For each of 10 crystals that contain strontium, the table gives the volume per atom, transverse speed of sound and Young's modulus as calculated with MACE-MPA-0 in MACE.

```json
[
  {"crystal": "SrLaSn8 (Amm2)", "volume per atom (Å³)": 28.63, "transverse speed of sound (km/s)": 1.6, "Young's modulus (GPa)": 47},
  {"crystal": "SrCa2Te3 (C2/c)", "volume per atom (Å³)": 34.53, "transverse speed of sound (km/s)": 2.3, "Young's modulus (GPa)": 55},
  {"crystal": "SrMgS2 (R-3m)", "volume per atom (Å³)": 22.55, "transverse speed of sound (km/s)": 3.2, "Young's modulus (GPa)": 82},
  {"crystal": "Sr6SnPbO2 (Fm-3m)", "volume per atom (Å³)": 27.73, "transverse speed of sound (km/s)": 2.6, "Young's modulus (GPa)": 83},
  {"crystal": "SrBiSbO6 (P312)", "volume per atom (Å³)": 15.91, "transverse speed of sound (km/s)": 2.5, "Young's modulus (GPa)": 99},
  {"crystal": "SrRuO3 (cubic perovskite)", "volume per atom (Å³)": 12.62, "transverse speed of sound (km/s)": 3.1, "Young's modulus (GPa)": 157},
  {"crystal": "BaSrRu2O6 (Fm-3m)", "volume per atom (Å³)": 13.02, "transverse speed of sound (km/s)": 3.0, "Young's modulus (GPa)": 163},
  {"crystal": "Sr2TaRuO6 (P4/mmm)", "volume per atom (Å³)": 13.29, "transverse speed of sound (km/s)": 3.1, "Young's modulus (GPa)": 174},
  {"crystal": "Sr3Ta2SnO9 (P4/mmm)", "volume per atom (Å³)": 13.65, "transverse speed of sound (km/s)": 3.2, "Young's modulus (GPa)": 186},
  {"crystal": "BaSrZr2O6 (Amm2)", "volume per atom (Å³)": 15.13, "transverse speed of sound (km/s)": 3.7, "Young's modulus (GPa)": 193}
]
```

The transverse speed of sound and the Young's modulus broadly move together: crystals with a higher transverse speed of sound generally have a higher Young's modulus. For SrMgS2 and BaSrRu2O6 the order is different: SrMgS2 has the higher transverse speed of sound (3.2 km/s versus 3.0 km/s), while its Young's modulus (82 GPa) is lower than that of BaSrRu2O6 (163 GPa). The highest transverse speed of sound belongs to BaSrZr2O6 and the lowest transverse speed of sound to SrLaSn8.